Computed band gap and formation energy of crystals of space group Imm2 that contain tellurium

For 16 crystals of space group Imm2 that contain tellurium, band gap and formation energy were calculated with PBE in Quantum ESPRESSO and are given in the table. Mean atomic masses were taken from the formulas and were not a result of the calculations.

| crystal | band gap (eV) | formation energy (eV/atom) | mean atomic mass (u) |
|---|---|---|---|
| BiSbTe2Se | 0.00 | −0.0379 | 133.0 |
| MgCd4Te5 | 0.86 | −0.5360 | 111.2 |
| GeSb2Te3Se | 0.00 | −0.0621 | 111.1 |
| Zn3Cd2TeSe4 | 0.45 | −0.6031 | 86.4 |
| Zn3TeSeS | 0.98 | −0.6186 | 72.5 |
| Zn5TeSeS3 | 0.95 | −0.6835 | 63.0 |
| Mg7Te2Se2S3 | 1.86 | −1.1929 | 48.5 |
| Hg3TeSe2 | 0.00 | −0.1756 | 147.9 |
| RbK3Te4Se | 0.92 | −0.5990 | 88.0 |
| Zn4HgTeSe4 | 0.35 | −0.5350 | 90.6 |
| InSbTeS2 | 0.28 | −0.1479 | 85.7 |
| MnCrTe2 | 0.00 | −0.0651 | 90.5 |
| MnZn2Te3 | 1.22 | −0.3496 | 94.7 |
| MgCd2Te2S | 0.86 | −0.6798 | 89.4 |
| TaNbTeC | 0.00 | 0.0137 | 103.4 |
| GeSb2Te2Se2 | 0.00 | −0.0817 | 104.2 |

Crystals that contain magnesium, 3 in all, averaged 1.19 eV in band gap, against 0.40 eV for the remaining ones. In most pairs of crystals, the one with the larger band gap had the lower formation energy. The comparison of MnZn2Te3 with MgCd2Te2S ran the other way. With 1.22 eV against 0.86 eV, MnZn2Te3 had the larger band gap, yet its formation energy of −0.3496 eV/atom was higher than the −0.6798 eV/atom of MgCd2Te2S. The band gaps from PBE are likely to be smaller than measured band gaps, as is usual for this method.